**Crystals of two elements compared by heat capacity at 300 K, Fermi velocity and mean nearest-neighbour distance**

Using VASP and PBEsol, the heat capacity at 300 K, Fermi velocity and mean nearest-neighbour distance were calculated for 13 crystals of two elements, as listed in the table below.

| crystal | structure | isobaric heat capacity at 300 K (J/(K·mol of atoms)) | mean Fermi velocity (×10⁵ m/s) | mean nearest-neighbour distance (Å) |
|---|---|---|---|---|
| NaSn | P4/mmm | 25.80 | 9.92 | 3.19 |
| Al2Pt | antifluorite | 23.17 | 9.98 | 2.55 |
| CaLa | P4/mmm | 25.71 | 3.18 | 3.62 |
| NbNi3 | I4/mmm | 23.80 | 4.06 | 2.54 |
| AlAg | P4/mmm | 25.08 | 9.20 | 2.83 |
| YC2 | I4/mmm | 19.05 | 9.45 | 1.68 |
| MgTl | CsCl type | 25.86 | 13.18 | 3.14 |
| ZnRh | CsCl type | 24.43 | 4.66 | 2.58 |
| LaHg2 | P6/mmm | 26.20 | 5.57 | 3.06 |
| LiAg | I4_1/amd | 23.48 | 8.87 | 2.77 |
| CaSi2 | CdI2 type | 22.52 | 6.48 | 2.59 |
| MoGe2 | I4/mmm | 23.76 | 4.00 | 2.67 |
| AgPt | P4/mmm | 25.31 | 5.47 | 2.77 |

The highest heat capacity at 300 K belongs to LaHg2, and the lowest to YC2. Crystals with a higher heat capacity at 300 K mostly have a larger mean nearest-neighbour distance as well. NbNi3 does not fit this tendency. Its heat capacity at 300 K is higher than that of CaSi2 (23.80 J/(K·mol of atoms) against 22.52 J/(K·mol of atoms)), yet its mean nearest-neighbour distance is smaller (2.54 Å against 2.59 Å).